## Computed mean nearest-neighbour distance and surface energy for films that contain hafnium

The mean nearest-neighbour distance and surface energy of 9 films that contain hafnium are listed in the table below. All values were calculated with PET-OMat-S in UPET 0.3.1.

| crystal | crystal structure | film | mean nearest-neighbour distance (Å) | surface energy (J/m²) |
|---|---|---|---|---|
| HfNbNO3(100) | P2_1 | 9.9 Å | 1.99 | 1.168 |
| HfSiO4(110) | I4_1/amd | 11.6 Å | 1.72 | 1.222 |
| Hf3WO8(100) | Cmmm | 10.2 Å | 2.02 | 1.250 |
| HfNbCN(110) | P4/mmm | 4.5 Å | 2.16 | 1.327 |
| HfIrSi2(100) | Pmn2_1 | 12.1 Å | 2.53 | 1.391 |
| HfTiSi2(100) | Pmn2_1 | 5.6 Å | 2.51 | 1.821 |
| HfTiSi4(110) | F222 | 6.3 Å | 2.50 | 1.952 |
| Zr2HfAl3Ni3(010) | Amm2 | 11.9 Å | 2.54 | 1.965 |
| Hf2AlN(10-10) | P6_3/mmc | 13.7 Å | 2.38 | 2.159 |

In most cases, the mean nearest-neighbour distance is larger where the surface energy is higher. The tendency does not hold for Hf2AlN(10-10) and HfIrSi2(100). With a surface energy of 2.159 J/m², Hf2AlN(10-10) exceeds HfIrSi2(100) (1.391 J/m²), but its mean nearest-neighbour distance, 2.38 Å, is smaller than that of HfIrSi2(100), 2.53 Å.